The density of states near the Fermi level, volume per atom and density in this table come from PBE calculations in VASP and cover 14 crystals that contain indium. Mean atomic masses are not from the calculations but from the formulas.

```json
[
  {"crystal": "InCuAgPt (Pmmm)", "DOS within 0.2 eV of the Fermi level (states/eV per atom)": 0.390, "volume per atom (Å³)": 16.60, "density (g/cm³)": 12.033, "mean atomic mass (u)": 120.33},
  {"crystal": "In3Ag7 (C2)", "DOS within 0.2 eV of the Fermi level (states/eV per atom)": 0.265, "volume per atom (Å³)": 19.36, "density (g/cm³)": 9.429, "mean atomic mass (u)": 109.95},
  {"crystal": "InCu2 (Amm2)", "DOS within 0.2 eV of the Fermi level (states/eV per atom)": 0.298, "volume per atom (Å³)": 15.87, "density (g/cm³)": 8.437, "mean atomic mass (u)": 80.64},
  {"crystal": "LiIn2Pd (Heusler)", "DOS within 0.2 eV of the Fermi level (states/eV per atom)": 0.278, "volume per atom (Å³)": 18.31, "density (g/cm³)": 7.778, "mean atomic mass (u)": 85.75},
  {"crystal": "Zr2InCdNi (Cmmm)", "DOS within 0.2 eV of the Fermi level (states/eV per atom)": 0.625, "volume per atom (Å³)": 20.01, "density (g/cm³)": 7.774, "mean atomic mass (u)": 93.67},
  {"crystal": "In4Cu (I4/mmm)", "DOS within 0.2 eV of the Fermi level (states/eV per atom)": 0.403, "volume per atom (Å³)": 23.60, "density (g/cm³)": 7.357, "mean atomic mass (u)": 104.57},
  {"crystal": "Li4InAuSn2 (R-3m)", "DOS within 0.2 eV of the Fermi level (states/eV per atom)": 0.312, "volume per atom (Å³)": 18.34, "density (g/cm³)": 6.528, "mean atomic mass (u)": 72.12},
  {"crystal": "AlIn4AsN4 (Imm2)", "DOS within 0.2 eV of the Fermi level (states/eV per atom)": 0.149, "volume per atom (Å³)": 16.92, "density (g/cm³)": 6.058, "mean atomic mass (u)": 61.72},
  {"crystal": "In3Sb2N (I-4m2)", "DOS within 0.2 eV of the Fermi level (states/eV per atom)": 0.331, "volume per atom (Å³)": 28.32, "density (g/cm³)": 5.883, "mean atomic mass (u)": 100.33},
  {"crystal": "VIn2CS (P-6m2)", "DOS within 0.2 eV of the Fermi level (states/eV per atom)": 0.643, "volume per atom (Å³)": 19.52, "density (g/cm³)": 5.524, "mean atomic mass (u)": 64.93},
  {"crystal": "InS (Pnma)", "DOS within 0.2 eV of the Fermi level (states/eV per atom)": 0.230, "volume per atom (Å³)": 24.21, "density (g/cm³)": 5.036, "mean atomic mass (u)": 73.44},
  {"crystal": "BaScInSi2 (Cmmm)", "DOS within 0.2 eV of the Fermi level (states/eV per atom)": 0.506, "volume per atom (Å³)": 25.22, "density (g/cm³)": 4.652, "mean atomic mass (u)": 70.66},
  {"crystal": "Li3In2 (R-3m)", "DOS within 0.2 eV of the Fermi level (states/eV per atom)": 0.217, "volume per atom (Å³)": 19.21, "density (g/cm³)": 4.330, "mean atomic mass (u)": 50.09},
  {"crystal": "In3CuTe2S3 (P-62m)", "DOS within 0.2 eV of the Fermi level (states/eV per atom)": 0.316, "volume per atom (Å³)": 34.72, "density (g/cm³)": 4.036, "mean atomic mass (u)": 84.38}
]
```

Where the density is higher, the mean atomic mass is usually higher too. One case against the trend: for AlIn4AsN4 the density is 6.058 g/cm³ and the mean atomic mass is 61.72 u, for In3CuTe2S3 the density is 4.036 g/cm³ and the mean atomic mass is 84.38 u. The higher density here comes with the lower mean atomic mass. I would have expected In3CuTe2S3 to be denser than AlIn4AsN4, given its heavier atoms. Its volume per atom is larger, though (34.72 Å³ against 16.92 Å³), and with density equal to mean atomic mass over volume per atom, that explains the result. Of all entries, InCuAgPt has the highest density, at 12.033 g/cm³, and In3CuTe2S3 has the lowest, at 4.036 g/cm³. Mean density: 4.865 g/cm³ for the 3 crystals that contain sulfur, 7.296 g/cm³ for all others.